**Table of maximum gap near the Fermi level and maximum atomic spin moment: point defects in crystals that contain nitrogen**

Calculated with HSE06 in the unnamed plane-wave code: maximum gap near the Fermi level and maximum atomic spin moment of 10 point defects in crystals that contain nitrogen.

```
crystal   crystal structure                                    defect  max. gap near the Fermi level (eV)  max. spin moment of an atom (μB)
Zn2PN3               Cmc2_1                Se-doped, cell of 36 atoms                               1.474                              0.12
ZnCN2                 I-42d                Se-doped, cell of 32 atoms                               2.103                              0.16
Mg2PN3               Cmc2_1                Sb-doped, cell of 48 atoms                               1.455                              0.18
PdN2O6                    –        N vacancy, sheet, cell of 35 atoms                               3.061                              0.33
CuBC4N4               P-43m                Se-doped, cell of 40 atoms                               2.571                              0.34
Mg2InPN4             Pmn2_1                Hg-doped, cell of 64 atoms                               1.868                              0.45
ZnAlNO               Pca2_1                 C-doped, cell of 32 atoms                               1.715                              0.46
MgGeN2               Pna2_1                Ga-doped, cell of 32 atoms                               3.048                              0.50
Si3N4                  P31c  far pair of Re dopants, cell of 28 atoms                               1.473                              0.50
Ca2NiN2              I4/mmm                As-doped, cell of 30 atoms                               1.690                              1.34
```

3.061 eV for the N vacancy in PdN2O6 is the largest maximum gap near the Fermi level listed. The smallest is 1.455 eV, for Sb-doped Mg2PN3. Sorting by maximum gap near the Fermi level does not bring out any clear order in maximum atomic spin moment.

Averaged over the 3 crystals that contain phosphorus, the maximum gap near the Fermi level comes to 1.599 eV. Over the others it comes to 2.237 eV. Compare C-doped ZnAlNO (maximum gap near the Fermi level 1.715 eV, maximum atomic spin moment 0.46 μB) with As-doped Ca2NiN2 (maximum gap near the Fermi level 1.690 eV, maximum atomic spin moment 1.34 μB). Close in the first, clearly apart in the second.